## Substitution energy, change in volume per atom, gap between filled and empty levels and distance to the site's neighbours of nitrogen-doped crystals: Calculated Values

Calculated with r2SCAN in VASP, the substitution energy, change in volume per atom, gap between filled and empty levels and distance to the site's neighbours of 11 nitrogen-doped crystals are collected in the table below.

```
crystal   crystal structure                     defect  substitution energy (eV)  change in volume (%)  gap between filled and empty levels (eV)  mean distance to neighbours (Å)
Na2PHO4                P2_1  N-doped, cell of 32 atoms                     5.246                 1.195                                      1.57                             1.60
Na2MoO4              spinel  N-doped, cell of 28 atoms                     5.174                 0.981                                      0.87                             1.84
Mg5ZnO6                C2/m  N-doped, cell of 24 atoms                     5.541                 0.766                                      0.00                             2.12
MgZn3O4               Pm-3m  N-doped, cell of 32 atoms                     5.049                 0.057                                      0.00                             2.09
ZnCdO2                 P3m1  N-doped, cell of 32 atoms                     4.715                -0.088                                      0.00                             1.98
SiB3                   Imma  N-doped, cell of 32 atoms                     3.330                -1.071                                      0.00                             1.86
ZrSe2                P2_1/c  N-doped, cell of 24 atoms                     1.495                -1.850                                      0.00                             2.29
NaLuS2                 R-3m  N-doped, cell of 28 atoms                     3.825                -2.148                                      0.00                             2.69
Si                  diamond  N-doped, cell of 54 atoms                     1.603                -2.200                                      0.00                             2.05
HgS             zinc blende  N-doped, cell of 32 atoms                     3.606                -2.827                                      0.00                             2.19
GaIn4As5                R3m  N-doped, cell of 30 atoms                     1.289                -3.809                                      0.00                             2.24
```

N-doped Mg5ZnO6 has the highest substitution energy, 5.541 eV, while N-doped GaIn4As5 has the lowest, 1.289 eV. The substitution energy and the change in volume per atom mostly rise together across the table. The tendency fails for N-doped HgS and N-doped ZrSe2. Although N-doped HgS has the higher substitution energy, 3.606 eV against 1.495 eV, its change in volume per atom of -2.827 % is smaller than the -1.850 % of N-doped ZrSe2. All defects are neutral, with energies given for atoms exchanged with the pure elements.